Using the unnamed code with PBE, we computed defect formation energy, outward shift of the neighbours and maximum shift of a host atom for 10 point defects in crystals that contain arsenic. The values follow.

```
crystal      crystal structure                                             defect  defect formation energy (eV)  mean outward shift of neighbours (Å)  max. shift of a host atom (Å)
Zr2As3P                     Pm         As vacancy (site 4 of 6), cell of 23 atoms                           2.4                                   0.0                            0.1
RuAs2                     Pnnm                       Ru vacancy, cell of 23 atoms                           2.9                                  -0.1                            0.1
In3Sb2As                  Imm2                Sb-on-As antisite, cell of 30 atoms                           0.2                                   0.1                            0.1
AlGa2In2As5                R3m  Al-on-In antisite (site 1 of 2), cell of 40 atoms                          -0.6                                  -0.1                            0.2
In4SbAs2P                 Amm2                 Sb-on-P antisite, cell of 32 atoms                           0.2                                   0.2                            0.2
Al5GaAs6                  Pmm2         As vacancy (site 2 of 4), cell of 23 atoms                           3.7                                  -0.2                            0.4
Mg6BiSbAs2                Fmm2        Mg vacancy (10-fold site), cell of 29 atoms                           1.0                                   0.0                            0.5
Al2SbAs                     Cm         Sb vacancy (site 3 of 3), cell of 23 atoms                           3.0                                  -0.2                            0.8
GaB6As                      C2        B vacancy (site 11 of 12), cell of 31 atoms                           1.6                                  -0.2                            1.1
Ga3SbAs2                  P3m1         As vacancy (site 2 of 2), cell of 23 atoms                           2.5                                  -0.3                            1.1
```

Crystals whose maximum shift of a host atom is larger tend to have a smaller outward shift of the neighbours. One case against the tendency is the Sb-on-P antisite in In4SbAs2P versus the As vacancy in Zr2As3P: maximum shift of a host atom 0.2 Å against 0.1 Å, but outward shift of the neighbours 0.2 Å against 0.0 Å, so the outward shift of the neighbours of the Sb-on-P antisite in In4SbAs2P is larger. Likewise, the Mg vacancy in Mg6BiSbAs2 has a larger maximum shift of a host atom than the Ru vacancy in RuAs2 (0.5 Å versus 0.1 Å) but a larger outward shift of the neighbours (0.0 Å versus -0.1 Å). Averaged over the 3 crystals that contain indium, the outward shift of the neighbours is 0.1 Å. For the rest it is -0.1 Å. Values of outward shift of the neighbours run from -0.3 Å (the As vacancy in Ga3SbAs2) up to 0.2 Å (the Sb-on-P antisite in In4SbAs2P). The energies given are for neutral defects and for exchange of atoms with the pure elements.